For 9 crystals that contain lanthanum, we calculated the minimum direct gaps with r2SCAN+D3(BJ), using VASP. The results are collected in the table that follows. These calculations start from structures that had already been relaxed, using PBEsol rather than the method applied here. Unlike the other columns, the mean atomic mass requires no calculation of the crystal. The formula alone fixes it.

```
crystal                    mean atomic mass (u)  minimum direct gap (eV)
LaCuO2 (R-3m)                              58.6                     2.76
KLaF4 (P-6m2)                              42.3                     5.44
LaIn2BiO6 (P-3m1)                          67.4                     2.87
LaAlO3 (Cmcm)                              42.8                     5.01
LaBN2 (P-1)                                44.4                     2.69
LaAlO3 (cubic perovskite)                  42.8                     4.15
La3Al3N2O6 (Cm)                            44.4                     3.02
LaAgF4 (P-6m2)                             53.8                     3.14
LaAgNCl (R3m)                              74.1                     2.77
```

Crystals with a higher mean atomic mass tend to have a smaller minimum direct gap. One exception is LaIn2BiO6. Its mean atomic mass of 67.4 u is higher than the 44.4 u of LaBN2, but its minimum direct gap, at 2.87 eV, is larger than that of LaBN2, at 2.69 eV. Of all the crystals in the table, KLaF4 has the largest minimum direct gap, at 5.44 eV, and LaBN2 has the smallest, at 2.69 eV. Whether every crystal listed here can actually be made is a question these calculations do not answer, and some of them have so far existed only in theory.